We calculated the formation energy and minimum direct gap of 10 crystals that contain sulfur with r2SCAN in the unnamed code. The table collects the results.

| crystal | formation energy (eV/atom) | minimum direct gap (eV) |
|---|---|---|
| Ag2S (P4_32_12) | −0.122 | 0.20 |
| InPSe2S2 (C2) | −0.439 | 2.47 |
| GaAuSnS4 (I-4) | −0.469 | 1.27 |
| In4Te5S (Cm) | −0.483 | 0.98 |
| SnPb4Te2S3 (I4mm) | −0.524 | 0.20 |
| CdPb5S6 (C2/m) | −0.688 | 1.21 |
| Cd5HgSe3S3 (P3m1) | −0.696 | 0.60 |
| Cd3SeS2 (P-3m1) | −0.711 | 0.95 |
| NaLiS2 (P6_3/mmc) | −0.997 | 1.74 |
| ScGa2InS6 (P-3m1) | −1.013 | 0.37 |

For these crystals, minimum direct gap and formation energy are not clearly related. The formation energy is highest for Ag2S (−0.122 eV/atom) and lowest for ScGa2InS6 (−1.013 eV/atom).